Calculated values of maximum atomic spin moment, degree of spin polarisation near the Fermi level and density of states near the Fermi level across crystals of space group P4/mmm

We compute the maximum atomic spin moment, degree of spin polarisation near the Fermi level and density of states near the Fermi level of 9 crystals of space group P4/mmm with LDA, using Quantum ESPRESSO, and collect the results in the table below. We relax all crystal structures with PBE before these calculations.

| crystal | max. spin moment of an atom (μB) | degree of spin polarisation (%) | DOS within 0.2 eV of the Fermi level (states/eV per atom) |
|---|---|---|---|
| VCdSO2 | 0.429 | 26.56 | 0.47 |
| Ba2NbFeO6 | 3.277 | 47.77 | 0.25 |
| NbFePb2O6 | 3.150 | 44.25 | 0.28 |
| Mn2CoPd | 3.366 | 44.20 | 0.54 |
| Mn6Cd2CN | 2.418 | 6.53 | 1.08 |
| MnGa | 2.462 | 29.42 | 0.51 |
| Ba2HfVO6 | 0.585 | 76.37 | 0.30 |
| Mn6Hg2CN | 2.631 | 13.08 | 1.05 |
| CrMoC2 | 1.409 | 32.26 | 0.75 |

A higher density of states near the Fermi level mostly goes with a lower degree of spin polarisation near the Fermi level in this set. Compared with VCdSO2, Mn2CoPd has a higher density of states near the Fermi level (0.54 states/eV per atom against 0.47 states/eV per atom), yet a higher degree of spin polarisation near the Fermi level (44.20 % against 26.56 %), contrary to the trend.